Using GPAW 26.7.0 at the PBE level, we have calculated the maximum zone-centre phonon frequency without LO shift and bulk modulus of 6 crystals with the Heusler structure that contain molybdenum, and the table below sets them side by side.

\begin{tabular}{lrr}
\hline
crystal & max. phonon at Γ, no LO shift (cm⁻¹) & bulk modulus (GPa) \\
\hline
NbWMo2 & 243.02 & 248.42 \\
Ta2CoMo & 232.85 & 217.02 \\
TaWMo2 & 229.46 & 256.09 \\
AlNi2Mo & 296.30 & 198.41 \\
AlRu2Mo & 307.19 & 242.70 \\
RuWMo2 & 172.56 & 270.68 \\
\hline
\end{tabular}

The bulk modulus ranges from 198.41 GPa for AlNi2Mo up to 270.68 GPa for RuWMo2. The table suggests that the bulk modulus generally runs against the maximum zone-centre phonon frequency without LO shift: crystals whose maximum zone-centre phonon frequency without LO shift is higher mostly have a bulk modulus that is lower. Looking closely, NbWMo2 and Ta2CoMo do not fit the pattern. The maximum zone-centre phonon frequency without LO shift is 243.02 cm⁻¹ for NbWMo2 and 232.85 cm⁻¹ for Ta2CoMo, while the bulk modulus is 248.42 GPa for NbWMo2 and 217.02 GPa for Ta2CoMo, so the bulk modulus of NbWMo2 is higher.